All values in the table below are results of calculations with r2SCAN in VASP. They give the band gap, electron affinity and ionisation energy of 7 films with (0001) faces.

| crystal | crystal structure | film | band gap (eV) | electron affinity (eV) | ionisation energy (eV) |
|---|---|---|---|---|---|
| In2O3(0001) | R-3c | 7.4 Å | 2.1 | 4.6 | 6.7 |
| SiSn(0001) | P-6m2 | 20.9 Å, H-capped | 0.5 | 4.0 | 4.4 |
| Ge(0001) | P6_3/mmc | 13.4 Å, H-capped | 0.5 | 3.9 | 4.4 |
| GaAs(0001) | R-3m | 6.7 Å | 1.1 | 3.7 | 4.7 |
| Lu2S3(0001) | R-3c | 6.0 Å | 2.3 | 2.6 | 4.9 |
| BeF2(0001) | P3_121 | 10.4 Å | 8.0 | 2.2 | 10.2 |
| Na3Sb(0001) | P6_3/mmc | 4.8 Å | 1.0 | 1.8 | 2.8 |

Crystals with a higher ionisation energy tend to have a larger band gap as well. The tendency does not hold for SiSn(0001) and Na3Sb(0001). With an ionisation energy of 4.4 eV, SiSn(0001) exceeds Na3Sb(0001) (2.8 eV), but the band gap of SiSn(0001), 0.5 eV, is smaller than that of Na3Sb(0001), 1.0 eV.